### Computed density and mean nearest-neighbour distance across crystals of space group P-3m1

Calculated with PW91 in VASP, the density and mean nearest-neighbour distance of 9 crystals of space group P-3m1 are collected in the table below. The mean atomic mass is not a calculated result but follows from the formula. PW91 usually gives volumes slightly larger than measured, and so densities slightly too low.

```
crystal,mean atomic mass (u),density (g/cm³),mean nearest-neighbour distance (Å)
Ti3Al2W3C4,66.4,8.9,2.235
Ba3ZrSn2O9,59.0,6.6,2.267
SiGe5,65.2,4.6,2.465
Si2Sn,58.3,3.9,2.482
AlPd2Si2,59.2,6.1,2.483
CoRh,80.9,10.6,2.542
SiSn5,103.6,5.1,2.757
SnPb2Se3,128.3,7.3,3.068
Pb3TeSe2,151.2,7.9,3.140
```

Crystals with a higher mean atomic mass mostly have a larger mean nearest-neighbour distance as well. The tendency fails for Ti3Al2W3C4 and Si2Sn. Although Ti3Al2W3C4 has the higher mean atomic mass, 66.4 u against 58.3 u, its mean nearest-neighbour distance of 2.235 Å is smaller than the 2.482 Å of Si2Sn. At 3.140 Å, the mean nearest-neighbour distance of Pb3TeSe2 is the largest in the set, and at 2.235 Å, that of Ti3Al2W3C4 is the smallest.